Below, the mean nearest-neighbour distance, formation energy and density of 11 crystals that contain antimony are shown. These values were obtained from PBE calculations in SIESTA. The column of mean atomic mass comes from the formula, not from the calculations.

| crystal | structure | mean nearest-neighbour distance (Å) | formation energy (eV/atom) | mean atomic mass (u) | density (g/cm³) |
|---|---|---|---|---|---|
| Li2CuSb | F-43m | 2.761 | -0.4106 | 49.8 | 5.10 |
| Mg6SbAsP2 | C2/m | 2.641 | -0.3913 | 40.4 | 2.77 |
| Al3SbAsP | P3m1 | 2.481 | -0.3853 | 51.4 | 3.41 |
| Ti3Sb | Pm-3n | 2.696 | -0.3672 | 66.3 | 6.13 |
| In3SbTe5Se | Cm | 2.929 | -0.2723 | 118.3 | 6.17 |
| Bi3SbTe5Se | Cm | 3.048 | -0.2374 | 146.6 | 7.10 |
| Ga4Sb3P | P-43m | 2.560 | -0.1824 | 84.4 | 5.00 |
| AlGaIn2Sb4 | P3m1 | 2.769 | -0.1267 | 101.7 | 5.02 |
| Mg2BiSbN4 | I-4m2 | 2.328 | -0.0075 | 54.4 | 6.88 |
| Ge3Sb5 | P4mm | 2.801 | 0.1574 | 103.3 | 6.10 |
| AlBSb2 | P-4m2 | 2.451 | 0.2598 | 70.3 | 4.81 |

The mean nearest-neighbour distance ranges from 2.328 Å for Mg2BiSbN4 to 3.048 Å for Bi3SbTe5Se. Crystals with a larger mean nearest-neighbour distance mostly have a higher mean atomic mass as well. This is a tendency, not a strict rule. Against this tendency, the mean atomic mass of Li2CuSb (49.8 u) is lower than that of AlBSb2 (70.3 u), although Li2CuSb has a larger mean nearest-neighbour distance (2.761 Å against 2.451 Å). The same kind of deviation is also seen when Mg6SbAsP2 is compared with Mg2BiSbN4. A larger mean nearest-neighbour distance is computed for Mg6SbAsP2 (2.641 Å against 2.328 Å). Even so, a lower mean atomic mass is computed for Mg6SbAsP2 (40.4 u) than for Mg2BiSbN4 (54.4 u). A close pair in mean nearest-neighbour distance is formed by Li2CuSb and AlGaIn2Sb4, with 2.761 Å and 2.769 Å. In mean atomic mass they are clearly apart: 49.8 u and 101.7 u.